## The maximum atomic spin moment and density of states near the Fermi level of point defects in crystals that contain iridium

Using PBEsol in the unnamed plane-wave code, we obtain the maximum atomic spin moment and density of states near the Fermi level of 9 point defects in crystals that contain iridium. The table below lists the results.

\begin{tabular}{lrrrr}
\hline
crystal & crystal structure & defect & max. spin moment of an atom (μB) & DOS within 0.4 eV of the Fermi level (states/eV per atom) \\
\hline
PtIr6 & Immm & 14.3\% Co & 1.451 & 1.0 \\
Al6Cu5Ir & Pmmm & Fe-doped, cell of 24 atoms & 0.299 & 0.3 \\
IrO2 & P4\_2/mnm & V-doped, cell of 24 atoms & 0.679 & 0.5 \\
CaIrO3 & Cmcm & F-doped, cell of 30 atoms & 0.124 & 0.5 \\
Co3Ir & Cmmm & 8.33\% Zn & 1.758 & 1.3 \\
Na2IrO3 & C2/m & Na vacancy (site 3 of 3), cell of 35 atoms & 0.475 & 0.5 \\
TaCo2Ir & P4/mmm & Co-on-Ta antisite, cell of 32 atoms & 1.972 & 1.0 \\
Co5Ir5Ru2 & P3m1 & 6.67\% Pt & 1.745 & 1.2 \\
CrIr3 & Cu3Au type & V-doped, cell of 32 atoms & 1.673 & 0.8 \\
\hline
\end{tabular}

The density of states near the Fermi level is highest for Co3Ir with 8.33% Zn, at 1.3 states/eV per atom, and lowest for Fe-doped Al6Cu5Ir, at 0.3 states/eV per atom. In most cases, a crystal with a higher density of states near the Fermi level also has a larger maximum atomic spin moment. Compared with the Co-on-Ta antisite in TaCo2Ir, Co5Ir5Ru2 with 6.67% Pt has a higher density of states near the Fermi level, 1.2 states/eV per atom against 1.0 states/eV per atom, but a maximum atomic spin moment that is smaller, 1.745 μB against 1.972 μB. The mean density of states near the Fermi level is 1.2 states/eV per atom among the 3 crystals that contain cobalt and 0.6 states/eV per atom among the others.